**Comparing electron affinity and surface energy across films with (001) faces**

The table below lists the electron affinity and surface energy of 14 films with (001) faces, all calculated with PBEsol in GPAW.

```
crystal        crystal structure    film  electron affinity (eV)  surface energy (J/m²)
Na3AsS4(001)               I-43m  17.5 Å                     4.4                  0.296
NiWO4(001)                  P2/c   9.8 Å                     5.9                  1.320
CdS2(001)                   Pa-3   6.3 Å                     4.0                  0.278
InI(001)                    Cmcm  11.7 Å                     3.7                  0.191
BeO(001)                P4_2/mnm  12.1 Å                     0.7                  2.300
SiO2(001)               P4_12_12  15.8 Å                     4.2                  2.026
FeF2(001)                 rutile   5.6 Å                     4.4                  0.479
Na3AlP2(001)                Ibam   4.5 Å                     2.1                  0.505
GeSnO4(001)               P2_1/c   7.4 Å                     6.5                  1.548
TiO2(001)                 P2_1/c   4.9 Å                     4.7                  0.834
YN(001)                rock salt   7.3 Å                     3.0                  1.151
Al2Si2O7(001)               C2/c  13.2 Å                     2.1                  1.512
NaCl(001)              rock salt  11.2 Å                     1.7                  0.166
NaMoF6(001)                Fm-3m   4.2 Å                     5.1                  0.080
```

Looking at the electron affinity, the two ends are GeSnO4(001) (6.5 eV) and BeO(001) (0.7 eV). The surface energy and the electron affinity do not seem to be connected in any clear way here.